For 10 crystals that contain carbon, minimum optical phonon frequency and formation energy were calculated with SevenNet-l3i5 using SevenNet 0.13.0. The results are listed below.

```
crystal    structure  min. optical phonon at Γ (cm⁻¹)  formation energy (eV/atom)
TaMoC2         P-3m1                            76.86                       −0.02
Zr2HfCN2        Immm                           118.40                       −1.51
Sn9C             I-4                            33.91                        0.28
ZrSiC2        P6_3mc                            51.54                        0.08
Ta6P5C          P2/m                           −68.03                       −0.67
CrMoSiC          R3m                           108.56                       −0.16
GeSnC14        P-4m2                           160.27                        1.02
Y3CF5          P-62m                           −57.59                       −2.89
Cd3SeC          Pmmm                           −49.81                        0.42
TiTa3NbC5        R3m                            73.48                       −0.68
```

Minimum optical phonon frequency does not follow formation energy in any clear way across this table. Where a phonon frequency in the table is negative, the mode is imaginary, and the structure is unstable in this form.